### The volume per atom, maximum atomic spin moment and formation energy of crystals that contain nickel

For 15 crystals that contain nickel, the volume per atom, maximum atomic spin moment and formation energy were calculated with PBE+U using VASP 6.6.1, and the results are collected in the following table. Unlike the other columns, the mean atomic mass does not come from the calculations. It is fixed by the formula of each crystal.

| crystal | volume per atom (Å³) | max. spin moment of an atom (μB) | mean atomic mass (u) | formation energy (eV/atom) |
|---|---|---|---|---|
| Gd2Ni3Si5 (Ibam) | 15.3 | 6.90 | 63 | -0.772 |
| MnNiF4 (P-4m2) | 11.9 | 4.68 | 32 | -2.289 |
| KCoNiF6 (Imma) | 15.0 | 3.26 | 30 | -2.478 |
| Li5Mn2Ni5O12 (C2) | 8.9 | 3.21 | 26 | -1.747 |
| K2NiF5 (C2/m) | 15.3 | 2.30 | 29 | -2.563 |
| Cs2Ni4O7 (P-31m) | 13.6 | 1.99 | 47 | -0.942 |
| RbMg3NiF9 (P-6c2) | 18.2 | 1.85 | 28 | -3.325 |
| TlNi5F12 (Cmmm) | 12.7 | 1.84 | 40 | -2.247 |
| CaZnNiF6 (P-31c) | 13.3 | 1.84 | 31 | -3.070 |
| Rb2HfNi3F12 (R-3m) | 16.7 | 1.84 | 42 | -3.022 |
| NaNi5F12 (Cmmm) | 11.7 | 1.83 | 30 | -2.310 |
| Cs2Ni2Ge2O7 (P-31m) | 13.9 | 1.81 | 49 | -1.682 |
| Li3Ni3OF7 (R3m) | 10.8 | 1.81 | 25 | -2.521 |
| K2Ta4Ni2O13 (C2/m) | 14.1 | 1.80 | 54 | -2.821 |
| K2Ni3PdO6 (C2/m) | 16.3 | 1.74 | 38 | -1.193 |

Of the crystals listed, Gd2Ni3Si5 has the largest maximum atomic spin moment (6.90 μB), while the smallest maximum atomic spin moment belongs to K2Ni3PdO6 (1.74 μB). Comparing the maximum atomic spin moment with the formation energy across the table reveals no clear trend. The maximum atomic spin moment is nearly identical for CaZnNiF6 and Cs2Ni2Ge2O7, at 1.84 μB and 1.81 μB, but their formation energy differs markedly, being -3.070 eV/atom and -1.682 eV/atom respectively.